Single layers: calculated band gap and mean nearest-neighbour distance

The table below lists the band gap and mean nearest-neighbour distance of 12 single layers, which I calculated with PBE in GPAW.

| crystal | band gap (eV) | mean nearest-neighbour distance (Å) |
|---|---|---|
| B4SeC2S | 0.89 | 1.72 |
| Zn2NCl | 0.48 | 2.07 |
| SiGe5P6 | 1.56 | 2.35 |
| Si2Pb2TeSe3S4 | 0.53 | 2.39 |
| LiGaSeS | 0.00 | 2.47 |
| Ga4Te3S | 1.16 | 2.53 |
| CuTe | 0.00 | 2.61 |
| Hf3TaTeSe7 | 0.00 | 2.66 |
| TaRhTe4 | 0.00 | 2.70 |
| ZrSn3Se8 | 0.26 | 2.73 |
| TaWTe4 | 0.00 | 2.79 |
| InBiTe3 | 0.00 | 3.01 |

InBiTe3 had the largest mean nearest-neighbour distance in the table (3.01 Å), and B4SeC2S had the smallest mean nearest-neighbour distance (1.72 Å). The band gap and the mean nearest-neighbour distance tended to move in opposite directions: where the band gap was larger, the mean nearest-neighbour distance was mostly smaller. This did not hold for ZrSn3Se8 compared with LiGaSeS. With a larger band gap of 0.26 eV against 0.00 eV, ZrSn3Se8 still had a larger mean nearest-neighbour distance, 2.73 Å against 2.47 Å.